## Crystals that contain niobium and their mean nearest-neighbour distance and density of states near the Fermi level

The table below covers 10 crystals that contain niobium. The mean nearest-neighbour distance and density of states near the Fermi level in it were calculated with rev-vdW-DF2, using CP2K.

| crystal | structure | mean nearest-neighbour distance (Å) | DOS within 0.2 eV of the Fermi level (states/eV per atom) |
|---|---|---|---|
| Nb2W | I4/mmm | 2.7944 | 0.954 |
| TiNbSi | P-62m | 2.5821 | 0.867 |
| NbWSe4 | Cm | 2.5667 | 0.532 |
| NbPt2 | I4/mmm | 2.7578 | 0.473 |
| ZrTi3NbN5 | I4mm | 2.1224 | 0.388 |
| NbVW2Si5 | Cm | 2.6361 | 0.324 |
| TaNb4CN4 | Amm2 | 2.2288 | 0.324 |
| NbW2Si5Sn | Cm | 2.6451 | 0.294 |
| NbW2Si5Ge | Cm | 2.6399 | 0.263 |
| NbAl3 | I4/mmm | 2.7226 | 0.132 |

For mean nearest-neighbour distance, the two ends are Nb2W at 2.7944 Å and ZrTi3NbN5 at 2.1224 Å. If you try to match density of states near the Fermi level against mean nearest-neighbour distance, nothing systematic comes out here.